### Calculated distance to the site's neighbours, substitution energy and change in volume per atom for molybdenum-doped crystals

Calculated here with PET-OMAD-S in UPET 0.3.1: distance to the site's neighbours, substitution energy and change in volume per atom of 11 molybdenum-doped crystals, one row per crystal.

| crystal | crystal structure | defect | mean distance to neighbours (Å) | substitution energy (eV) | change in volume (%) |
|---|---|---|---|---|---|
| TiTaAl6 | Cmmm | Mo-doped, cell of 32 atoms | 2.7907 | 0.1 | -0.89 |
| Pt | fcc | Mo-doped, cell of 27 atoms | 2.7240 | -1.9 | -0.19 |
| W4Si5Ge3 | Cm | Mo-doped, cell of 36 atoms | 2.6570 | -0.6 | -0.07 |
| HfTaNbC3 | I4mm | Mo-doped, cell of 30 atoms | 2.2489 | 1.6 | -0.47 |
| Ta3NbC4 | Cmmm | Mo-doped, cell of 32 atoms | 2.2207 | 1.6 | -0.36 |
| Nb2PC | P6_3/mmc | Mo-doped, cell of 32 atoms | 2.1815 | 1.1 | -0.48 |
| Ta2Nb4C3 | Cm | Mo-doped, cell of 27 atoms | 2.1509 | 0.5 | -0.73 |
| Ti2GeC | P6_3/mmc | Mo-doped, cell of 32 atoms | 2.1116 | 1.1 | -0.25 |
| IrWO5 | Amm2 | Mo-doped, cell of 28 atoms | 1.9403 | 0.6 | -0.10 |
| TaNbO5 | Pm | Mo-doped, cell of 28 atoms | 1.9393 | 3.4 | -0.71 |
| WTeO6 | R-3 | Mo-doped, +1% biaxial strain in the (0001) plane, cell of 32 atoms | 1.9017 | 1.0 | -0.03 |

No clear relation between change in volume per atom and distance to the site's neighbours shows up in this table. At the top of the range sits Mo-doped WTeO6, with a change in volume per atom of -0.03 %. Mo-doped TiTaAl6 is at the bottom with -0.89 %. The 5 crystals that contain tantalum have a mean change in volume per atom of -0.63 %, against -0.19 % for the rest.